This table covers 11 crystals of space group Pmmm. It gives their densities of states near the Fermi level, calculated with PBEsol. The program was SIESTA. The atomic positions and cells were relaxed with LDA before this step. The mass column needs no calculation. The formula fixes it.

| crystal | DOS within 0.2 eV of the Fermi level (states/eV per atom) | mean atomic mass (u) |
|---|---|---|
| ZrTi3Si4 | 0.551 | 43.4 |
| Ti3NbSi4 | 0.552 | 43.6 |
| HfTi3Si4 | 0.526 | 54.3 |
| Ti3TaSi4 | 0.550 | 54.6 |
| TiFeNi4Pt2 | 0.568 | 91.1 |
| CrFeNi4Pt2 | 1.078 | 91.6 |
| MnFeNi4Pt2 | 0.767 | 92.0 |
| FeCoNi4Pt2 | 1.202 | 92.5 |
| CoNi4Pt2Ru | 1.500 | 98.1 |
| FeNi4PdPt2 | 1.095 | 98.4 |
| CoNi4PdPt2 | 1.322 | 98.8 |

The density of states near the Fermi level is highest for CoNi4Pt2Ru, 1.500 states/eV per atom, and lowest for HfTi3Si4, 0.526 states/eV per atom. In most cases a higher density of states near the Fermi level goes with a higher mean atomic mass. This is a tendency, not a law. Not every pair fits. For ZrTi3Si4 the density of states near the Fermi level is 0.551 states/eV per atom and the mean atomic mass is 43.4 u. For HfTi3Si4 they are 0.526 states/eV per atom and 54.3 u. The mean atomic mass of ZrTi3Si4 is lower, although its density of states near the Fermi level is higher. Ti3NbSi4 is also an exception. Its density of states near the Fermi level is higher than that of Ti3TaSi4, 0.552 states/eV per atom against 0.550 states/eV per atom. Yet its mean atomic mass is lower: 43.6 u against 54.6 u. Crystals that contain cobalt: 3 entries, mean density of states near the Fermi level 1.341 states/eV per atom. All others: mean density of states near the Fermi level 0.711 states/eV per atom.